**Volume per atom and band gap of crystals of space group P4_2/mnm**

The volume per atom and band gap of 8 crystals of space group P4_2/mnm were calculated with SCAN, using VASP 6.6.1, and are given in the table. Mean atomic mass is taken from the formula alone.

| crystal | volume per atom (Å³) | band gap (eV) | mean atomic mass (u) |
|---|---|---|---|
| GeO2 | 9.412 | 2.16 | 34.88 |
| HfO2 | 12.257 | 4.44 | 70.16 |
| Ga3Co | 15.046 | 0.00 | 67.03 |
| Ga3Ir | 17.083 | 0.17 | 100.35 |
| TiS2 | 19.576 | 0.00 | 37.33 |
| MgS | 23.401 | 4.09 | 28.18 |
| MgSe | 27.099 | 3.27 | 51.64 |
| MgTe | 34.965 | 3.01 | 75.95 |

Replacing one element by the next of its group, going down, lowers band gap each time: MgS 4.09 eV, MgSe 3.27 eV, MgTe 3.01 eV. Volume per atom and band gap are not clearly related here. Crystals that contain magnesium (3 of them) average 3.46 eV in band gap. The others average 1.35 eV.